PET-MAD-S 1.6 calculations in UPET 0.3.1 supplied the Young's modulus, bulk modulus, volume per atom and density of the 12 crystals that contain nitrogen in the following table.

| crystal | structure | Young's modulus (GPa) | bulk modulus (GPa) | volume per atom (Å³) | density (g/cm³) |
|---|---|---|---|---|---|
| Zr3Ge3N8 | R3 | 179.4 | 123 | 12.574 | 5.694 |
| Ti3VC2N2 | Cm | 418.9 | 268 | 9.606 | 5.328 |
| Hf3Mo3C2N4 | P3m1 | 401.1 | 264 | 11.239 | 11.123 |
| HfNb4C2N3 | R3m | 310.5 | 268 | 11.276 | 9.074 |
| Hg3NF3 | Pm-3m | 56.2 | 95 | 15.981 | 9.987 |
| AlIn3SbN3 | Pmm2 | 109.1 | 102 | 17.885 | 6.212 |
| ZrHfCN | Pm | 382.9 | 210 | 12.357 | 9.935 |
| NbN | rock salt | 203.2 | 251 | 10.791 | 8.226 |
| Sc5InN6 | C2/m | 347.2 | 192 | 11.505 | 5.096 |
| Hf3MoN4 | Cmmm | 267.2 | 245 | 11.229 | 12.708 |
| Ti2Nb2C3N | I4/mmm | 435.7 | 255 | 10.648 | 6.464 |
| SiGeSnN4 | Pm | 175.6 | 149 | 12.920 | 5.058 |

Ti2Nb2C3N shows the highest Young's modulus in the table (435.7 GPa), Hg3NF3 the lowest (56.2 GPa). Sorting the table by Young's modulus shows the bulk modulus increasing for the most part. An exception is Sc5InN6: its Young's modulus is higher than that of NbN (347.2 GPa against 203.2 GPa), yet its bulk modulus is lower (192 GPa against 251 GPa). Another exception is found for Ti2Nb2C3N and HfNb4C2N3. The Young's modulus of Ti2Nb2C3N (435.7 GPa) is higher than that of HfNb4C2N3 (310.5 GPa), whereas the bulk modulus of Ti2Nb2C3N, at 255 GPa, is lower than the 268 GPa obtained for HfNb4C2N3. For the 5 crystals that contain carbon, the mean Young's modulus comes to 389.8 GPa. The remaining crystals average 191.1 GPa.